The table lists the transverse speed of sound and elastic constant C13 of 13 crystals that contain phosphorus, calculated with PBE in VASP.

| crystal | transverse speed of sound (km/s) | C13 (GPa) |
|---|---|---|
| B4AsPN2 (P3m1) | 5.9 | 62.21 |
| Nb2BP (P6_3/mmc) | 4.6 | 144.04 |
| B4Sb2AsP (P-42m) | 4.4 | 62.46 |
| Al5InP6 (P31m) | 3.9 | 39.16 |
| Al2AsP (P3m1) | 3.7 | 35.74 |
| Al2AsP (R-3m) | 3.6 | 62.25 |
| Al3AsPN (P3m1) | 3.5 | 52.00 |
| Ga4SbAs2P (P-42m) | 2.8 | 40.14 |
| Ga2InAs2P (P3m1) | 2.7 | 29.34 |
| AlIn2As2P (I-4m2) | 2.6 | 43.80 |
| KBa4P3O (I4/mcm) | 2.1 | 17.83 |
| Rb2Na2PBr (P4mm) | 1.6 | 10.60 |
| Cs2Rb2PCl (R-3m) | 1.2 | 5.12 |

The transverse speed of sound ranged from 1.2 km/s for Cs2Rb2PCl to 5.9 km/s for B4AsPN2. When the crystals were compared pairwise, the one with the higher transverse speed of sound usually also had the higher elastic constant C13. For Al5InP6 and Al3AsPN, the relation was reversed: Al5InP6 had the higher transverse speed of sound (3.9 km/s, compared with 3.5 km/s), yet its elastic constant C13 (39.16 GPa) was lower than that of Al3AsPN (52.00 GPa). Averaged over the 3 crystals that contain boron, the transverse speed of sound was 5.0 km/s, whereas the average over the rest was 2.8 km/s.